**Crystals that contain sulfur: density and formation energy**

The following values of density and formation energy were calculated for 7 crystals that contain sulfur with SevenNet-l3i5, using SevenNet 0.13.0.

| crystal | structure | density (g/cm³) | formation energy (eV/atom) |
|---|---|---|---|
| Ge2TeS | P4/mmm | 5.284 | -0.0618 |
| GeSb2S4 | I-4m2 | 4.438 | -0.1489 |
| GeBiSbS4 | I-4m2 | 5.173 | -0.1836 |
| ZnCd3S4 | Amm2 | 4.482 | -0.6740 |
| Mg3Pb3Se2S4 | Cm | 5.732 | -0.8914 |
| K4HfCS6 | Imm2 | 2.537 | -0.9814 |
| HfSnSO3 | Cm | 7.045 | -2.0200 |

The density varies without clear dependence on the formation energy in this table.